A comparison of maximum atomic spin moment and maximum gap near the Fermi level across point defects in crystals that contain lutetium

For 11 point defects in crystals that contain lutetium, the maximum atomic spin moment and maximum gap near the Fermi level were calculated with PBEsol using the unnamed code, and the results are gathered in the following table.

```json
[
  {"crystal": "Lu3GaO6", "crystal structure": "R-3", "defect": "Cd-doped, cell of 40 atoms", "max. spin moment of an atom (μB)": 0.093, "max. gap near the Fermi level (eV)": 3.3},
  {"crystal": "LuAlGa2O6", "crystal structure": "R3", "defect": "Zn-doped, cell of 40 atoms", "max. spin moment of an atom (μB)": 0.105, "max. gap near the Fermi level (eV)": 3.0},
  {"crystal": "LuVO4", "crystal structure": "I4_1/a", "defect": "Ti-doped, cell of 24 atoms", "max. spin moment of an atom (μB)": 0.125, "max. gap near the Fermi level (eV)": 2.4},
  {"crystal": "LuAsO4", "crystal structure": "I4_1/amd", "defect": "Lu vacancy, cell of 47 atoms", "max. spin moment of an atom (μB)": 0.198, "max. gap near the Fermi level (eV)": 3.7},
  {"crystal": "Lu2NbVO8", "crystal structure": "I-4", "defect": "Lu vacancy (site 1 of 2), cell of 23 atoms", "max. spin moment of an atom (μB)": 0.256, "max. gap near the Fermi level (eV)": 2.6},
  {"crystal": "LaLuF6", "crystal structure": "P2/m", "defect": "Hf-doped, cell of 32 atoms", "max. spin moment of an atom (μB)": 0.303, "max. gap near the Fermi level (eV)": 6.5},
  {"crystal": "KLuS2", "crystal structure": "C2/m", "defect": "P-doped, −1.5% biaxial strain in the (10-10) plane, cell of 36 atoms", "max. spin moment of an atom (μB)": 0.329, "max. gap near the Fermi level (eV)": 1.6},
  {"crystal": "LuGaO3", "crystal structure": "C2/m", "defect": "Lu vacancy, cell of 29 atoms", "max. spin moment of an atom (μB)": 0.432, "max. gap near the Fermi level (eV)": 2.7},
  {"crystal": "LuYTa2O8", "crystal structure": "C2", "defect": "far pair of N dopants, cell of 24 atoms", "max. spin moment of an atom (μB)": 0.508, "max. gap near the Fermi level (eV)": 3.0},
  {"crystal": "LuYCl6", "crystal structure": "–", "defect": "S-doped, sheet, cell of 32 atoms", "max. spin moment of an atom (μB)": 0.615, "max. gap near the Fermi level (eV)": 3.4},
  {"crystal": "LuYSi2O7", "crystal structure": "C2", "defect": "Si vacancy, cell of 32 atoms", "max. spin moment of an atom (μB)": 0.868, "max. gap near the Fermi level (eV)": 3.9}
]
```

Within this set, Hf-doped LaLuF6 has the largest maximum gap near the Fermi level, at 6.5 eV, whereas P-doped KLuS2 has the smallest maximum gap near the Fermi level, at 1.6 eV. For the crystals considered here, knowing the maximum atomic spin moment says little about the maximum gap near the Fermi level, as no consistent relation between them can be seen.